### Calculated volume per atom and band gap of crystals of three elements

For 9 crystals of three elements, we calculated the volume per atom and band gap with PBE+D3(BJ), using SIESTA. The results are collected in the table below. The mean atomic mass is listed for reference and follows from the formula, not from any calculation.

| crystal | mean atomic mass (u) | volume per atom (Å³) | band gap (eV) |
|---|---|---|---|
| Ba2AgSb (Heusler) | 126.07 | 34.95 | 0.202 |
| Hg4Te3Se (I-42m) | 158.02 | 32.71 | 0.000 |
| Cd3HgTe4 (P-43m) | 131.03 | 34.19 | 0.506 |
| Al3BN4 (P-43m) | 18.47 | 9.25 | 3.340 |
| HgCdTe2 (P-4m2) | 142.05 | 34.17 | 0.203 |
| Al2PN (P3m1) | 24.74 | 14.99 | 0.000 |
| GaB2P3 (Cmc2_1) | 30.71 | 14.29 | 0.266 |
| GaIn3As4 (P-43m) | 89.23 | 27.58 | 0.000 |
| Si2N2O (Cmc2_1) | 20.04 | 11.73 | 5.361 |

The largest volume per atom belongs to Ba2AgSb, at 34.95 Å³. The smallest belongs to Al3BN4, at 9.25 Å³. The volume per atom and the mean atomic mass broadly follow each other in this table: where one is larger, the other is mostly higher. Compare Ba2AgSb and Hg4Te3Se: Ba2AgSb has a larger volume per atom, 34.95 Å³ against 32.71 Å³, and still its mean atomic mass of 126.07 u is lower than the 158.02 u of Hg4Te3Se. Splitting the table helps here: 3 crystals contain nitrogen, with a mean volume per atom of 11.99 Å³, while the other crystals average 29.65 Å³.

Keep in mind that PBE+D3(BJ) usually gives band gaps that are smaller than measured.